# Shear modulus, formation energy and density of crystals that contain tin

Here 13 crystals that contain tin appear with their shear modulus, formation energy and density, each computed with PBEsol using the unnamed plane-wave code.

<table>
<tr><th>crystal</th><th>shear modulus (GPa)</th><th>formation energy (eV/atom)</th><th>density (g/cm³)</th></tr>
<tr><td>HfSnO4 (Pmn2_1)</td><td>95.7</td><td>−2.6227</td><td>8.10</td></tr>
<tr><td>SnSiO4 (P-3m1)</td><td>24.8</td><td>−1.8713</td><td>2.66</td></tr>
<tr><td>Sr3SnO (Pm-3m)</td><td>39.3</td><td>−1.5835</td><td>5.00</td></tr>
<tr><td>Cd2SnO4 (Pbam)</td><td>47.5</td><td>−1.3898</td><td>7.65</td></tr>
<tr><td>Sn9Pb3O16 (C222)</td><td>14.3</td><td>−1.2202</td><td>6.62</td></tr>
<tr><td>CaSn3Se3S (Pm-3m)</td><td>29.6</td><td>−0.8510</td><td>5.41</td></tr>
<tr><td>CdSnSeS (R3m)</td><td>24.8</td><td>−0.4729</td><td>6.17</td></tr>
<tr><td>Ag2SnTe2Se (Cmc2_1)</td><td>12.4</td><td>−0.1005</td><td>6.07</td></tr>
<tr><td>AlFe2Sn (R-3m)</td><td>95.8</td><td>−0.0671</td><td>8.20</td></tr>
<tr><td>Si5SnC6 (Pm)</td><td>158.1</td><td>−0.0300</td><td>4.10</td></tr>
<tr><td>Si4Sn (C2/m)</td><td>49.6</td><td>0.0813</td><td>3.41</td></tr>
<tr><td>Si2Sn (Imma)</td><td>37.5</td><td>0.1318</td><td>3.99</td></tr>
<tr><td>Sn3N4 (I-43d)</td><td>40.1</td><td>0.2315</td><td>6.68</td></tr>
</table>

The table reveals no clear link between the shear modulus and the density. The mean shear modulus is 22.3 GPa for the 3 crystals that contain selenium and 60.3 GPa for all others.